# Worked example: band gap and density of crystals of space group Cm

Using VASP at the PBEsol level, we computed the band gap and density of 8 crystals of space group Cm. The table collects these results. The column with the mean atomic mass comes straight from the formula, not from the calculations.

```
crystal     band gap (eV)  density (g/cm³)  mean atomic mass (u)
Cd3PbSe2S2            0.4            5.579                 95.81
Ti2TaNbAl8            0.0            5.158                 48.79
Al4Ni3                0.0            5.231                 40.57
Zn4Se3O               0.0            5.495                 64.30
YGaBN3                0.9            5.365                 35.24
Mn2PCl                0.0            5.063                 44.08
Hf3GeO8               3.6            7.836                 61.34
Hf2NbVN4              0.0           10.917                 69.61
```

In most cases, the crystal with the higher mean atomic mass also has the higher density. Ti2TaNbAl8 and YGaBN3 go against this. The mean atomic mass is higher for Ti2TaNbAl8 (48.79 u) than for YGaBN3 (35.24 u), whereas the density of Ti2TaNbAl8, 5.158 g/cm³, is lower than that of YGaBN3, 5.365 g/cm³. Why is Ti2TaNbAl8 less dense than YGaBN3 when its atoms are heavier? Density is the mean atomic mass divided by the volume per atom, and the volume per atom of Ti2TaNbAl8, 15.71 Å³, is well above the 10.91 Å³ of YGaBN3. That is the full explanation. The density is highest for Hf2NbVN4, at 10.917 g/cm³, and lowest for Mn2PCl, at 5.063 g/cm³.